The formation energy and maximum zone-centre phonon frequency without LO shift shown below were computed for 20 crystals that contain tantalum using MACE-MPA-0 in MACE 0.3.16.

| crystal | formation energy (eV/atom) | max. phonon at Γ, no LO shift (cm⁻¹) |
|---|---|---|
| TiTaN2 (Amm2) | -1.28 | 554 |
| K2TaRuO6 (Fm-3m) | -2.07 | 810 |
| Lu2TaNbO8 (P2) | -3.38 | 777 |
| LaLuTa2O8 (P2) | -3.43 | 772 |
| ScTaSn2O6 (Fm-3m) | -2.42 | 795 |
| TaNbIr2 (P4/mmm) | -0.56 | 195 |
| TaW2 (Fmmm) | -0.06 | 184 |
| TiTaIr4 (F-43m) | -0.32 | 293 |
| TaNbW3 (I4mm) | -0.09 | 237 |
| Ta2Zn2O7 (C2/m) | -2.44 | 872 |
| Ca2ScTaO6 (P4/mmm) | -3.20 | 821 |
| TaMoC2 (C2/m) | -0.28 | 663 |
| NaLiTaNbO6 (R3) | -2.72 | 896 |
| ZrTa2NbO8 (P-4m2) | -2.77 | 578 |
| TaWSe4 (Cmmm) | -0.34 | 250 |
| Ta2Ru2CN3 (P3m1) | -0.21 | 545 |
| HfTaNb2C3 (R3m) | -0.64 | 627 |
| Ta4Co7Cu (C2/m) | -0.17 | 356 |
| ScTa (P4/mmm) | 0.21 | 81 |
| Ta3Nb4WC4 (P3m1) | -0.51 | 606 |

In terms of maximum zone-centre phonon frequency without LO shift, the table spans from ScTa, at 81 cm⁻¹, up to NaLiTaNbO6, at 896 cm⁻¹. A higher formation energy generally goes along with a lower maximum zone-centre phonon frequency without LO shift in this set. Not every pair follows this pattern. Although Ta2Zn2O7 has a higher formation energy than LaLuTa2O8, -2.44 eV/atom versus -3.43 eV/atom, its maximum zone-centre phonon frequency without LO shift of 872 cm⁻¹ is higher than that of LaLuTa2O8, which is 772 cm⁻¹. Averaged over the 8 crystals that contain oxygen, the maximum zone-centre phonon frequency without LO shift is 790 cm⁻¹, while the remaining crystals average 383 cm⁻¹.